For 7 single layers I have put together the ionisation energy and band gap below. None of these numbers are measured. They come from optB86b-vdW calculations run in VASP 6.6.1. The structures were not relaxed with the same method. That step had been done with PBE+D3(BJ) beforehand.

| crystal | ionisation energy (eV) | band gap (eV) |
|---|---|---|
| Tl2O | 5.0 | 1.01 |
| YCl3 | 8.4 | 4.96 |
| GeP | 5.7 | 1.64 |
| ZrHf2S6 | 6.5 | 1.15 |
| CaH2O2 | 5.0 | 3.40 |
| InS | 6.6 | 1.87 |
| ZnWO4 | 7.8 | 3.54 |

The ionisation energy and the band gap mostly move together in this table, with a higher ionisation energy usually meaning a larger band gap. An example that does not fit is ZrHf2S6, whose ionisation energy of 6.5 eV is higher than the 5.0 eV of CaH2O2, while its band gap, at 1.15 eV, is smaller than the 3.40 eV of CaH2O2.